## Crystals of space group C2/m compared by densities

We calculated the densities of 15 crystals of space group C2/m with PBE, using VASP, and collect the values below. No calculation was needed for the mean atomic mass, which follows from the formula.

```json
[
  {"crystal": "Na", "density (g/cm³)": 1.0, "mean atomic mass (u)": 22.99},
  {"crystal": "LiBe4", "density (g/cm³)": 1.6, "mean atomic mass (u)": 8.60},
  {"crystal": "Ca2Mg3C2", "density (g/cm³)": 1.8, "mean atomic mass (u)": 25.30},
  {"crystal": "O", "density (g/cm³)": 2.1, "mean atomic mass (u)": 16.00},
  {"crystal": "SiB5", "density (g/cm³)": 2.5, "mean atomic mass (u)": 13.69},
  {"crystal": "MgScC2N2", "density (g/cm³)": 2.9, "mean atomic mass (u)": 20.22},
  {"crystal": "Be3Te2S", "density (g/cm³)": 4.2, "mean atomic mass (u)": 52.38},
  {"crystal": "B2As", "density (g/cm³)": 4.4, "mean atomic mass (u)": 32.18},
  {"crystal": "Ti36H", "density (g/cm³)": 4.6, "mean atomic mass (u)": 46.60},
  {"crystal": "ZrSb4S3", "density (g/cm³)": 5.3, "mean atomic mass (u)": 84.31},
  {"crystal": "RuB4", "density (g/cm³)": 5.9, "mean atomic mass (u)": 28.86},
  {"crystal": "TiTe2", "density (g/cm³)": 6.0, "mean atomic mass (u)": 101.02},
  {"crystal": "AsTe2", "density (g/cm³)": 6.4, "mean atomic mass (u)": 110.04},
  {"crystal": "Hf3SnTe8", "density (g/cm³)": 6.6, "mean atomic mass (u)": 139.58},
  {"crystal": "PdW2Si5", "density (g/cm³)": 9.1, "mean atomic mass (u)": 76.82}
]
```

The density is highest for PdW2Si5 at 9.1 g/cm³ and lowest for Na at 1.0 g/cm³. Crystals with a higher mean atomic mass mostly have a higher density as well. Na and SiB5 go against this tendency. Na has the higher mean atomic mass (22.99 u against 13.69 u), yet its density, 1.0 g/cm³, is lower than that of SiB5, 2.5 g/cm³. Despite its heavier atoms, Na has a lower density than SiB5, because each atom in Na occupies 37.15 Å³ while each atom in SiB5 occupies 9.01 Å³. Among the 4 crystals that contain tellurium, the density averages 5.8 g/cm³. Outside this group the average is 3.7 g/cm³. Densities from PBE are usually slightly too low, as the volumes it gives are slightly larger than measured.